## Values of effective hole mass and band gap across crystals that contain sulfur

This table holds the effective hole mass and band gap for 16 crystals that contain sulfur. None of it is measured: the numbers were computed with TPSS, using VASP. Before these calculations, all structures had been relaxed with PBEsol. Keep in mind that the mean atomic mass is fixed by the formula and is not an output of the calculations.

```
crystal,hole mass (mₑ),mean atomic mass (u),band gap (eV)
Cd10Te8SeS (Pm),0.2,112.80,0.604
Cd5Te4S (R3m),0.2,110.45,0.557
Ge3SnS4 (Cm),0.2,58.10,0.323
Cd3SeS2 (Cm),0.3,80.05,1.136
BePbSeS (P3m1),0.4,81.81,0.462
CdZnS2 (P3m1),0.4,60.48,1.645
CrCuS2 (R-3m),0.5,44.92,0.819
Zn3CdS4 (P3m1),0.5,54.60,1.830
GeSeS (Pc),0.6,61.22,1.905
VTl3Se3S (R3m),0.7,116.63,1.476
HgPbSeS (P3m1),0.7,129.71,0.487
VTl3SeS3 (R3m),0.8,104.90,1.573
Y3BiSeSO4 (Amm2),1.3,65.07,2.136
NaLiS2 (P-6m2),1.5,23.51,1.380
GeSO3 (P2_1/m),1.5,30.54,3.356
K5PS4Cl2 (Amm2),2.7,35.47,3.088
```

Where the effective hole mass is larger, the band gap is usually larger too. An exception to watch for is HgPbSeS. Its effective hole mass of 0.7 mₑ is above the 0.4 mₑ of CdZnS2, and still its band gap (0.487 eV) is smaller than that of CdZnS2 (1.645 eV).

A further exception comes from comparing NaLiS2 with GeSeS. For effective hole mass, NaLiS2 reaches 1.5 mₑ and GeSeS reaches 0.6 mₑ, so the effective hole mass of NaLiS2 is larger. Even so, the band gap of NaLiS2 (1.380 eV) is smaller than that of GeSeS (1.905 eV). The 5 crystals that contain cadmium have a mean effective hole mass of 0.3 mₑ. The others average 1.0 mₑ.